# A table of outward shift of the neighbours and maximum shift of a host atom for point defects in crystals that contain copper

We start with a table of 9 point defects in crystals that contain copper. Its columns show the outward shift of the neighbours and maximum shift of a host atom, each calculated with SevenNet at the SevenNet-l3i5 level.

```
crystal	crystal structure	defect	mean outward shift of neighbours (Å)	max. shift of a host atom (Å)
Cu6GeSn	Pmm2	Sn-on-Ge antisite, cell of 32 atoms	0.06	0.09
Al2Cu	P-3m1	Al vacancy, +2% biaxial strain in the (0001) plane, cell of 26 atoms	-0.02	0.16
AlNiCu2	F-43m	Cu vacancy (next to 4 Al and 4 Cu), cell of 31 atoms	-0.15	0.16
Zr2CuSb3	P-4m2	Sb vacancy (8-fold site), cell of 23 atoms	-0.01	0.38
Hf2FeCuO6	R3	Hf-on-Cu antisite, cell of 40 atoms	-0.21	0.26
Ti2Al2NiCu2Ir	P-4m2	Al-on-Ir antisite, cell of 32 atoms	0.06	0.09
TaCu3Se4	P-43m	Cu vacancy, cell of 31 atoms	0.02	0.04
CsCuC2	P4_2/mmc	Cu vacancy, cell of 31 atoms	0.00	0.10
ZrCuSi2	P4/nmm	Si-on-Cu antisite, cell of 32 atoms	0.01	0.11
```

There is a tendency here: the larger the outward shift of the neighbours, the smaller the maximum shift of a host atom. It does not hold for every pair. Compared with the Cu vacancy in AlNiCu2, the Sb vacancy in Zr2CuSb3 has the larger outward shift of the neighbours (-0.01 Å against -0.15 Å), yet its maximum shift of a host atom of 0.38 Å is larger than the 0.16 Å of the Cu vacancy in AlNiCu2.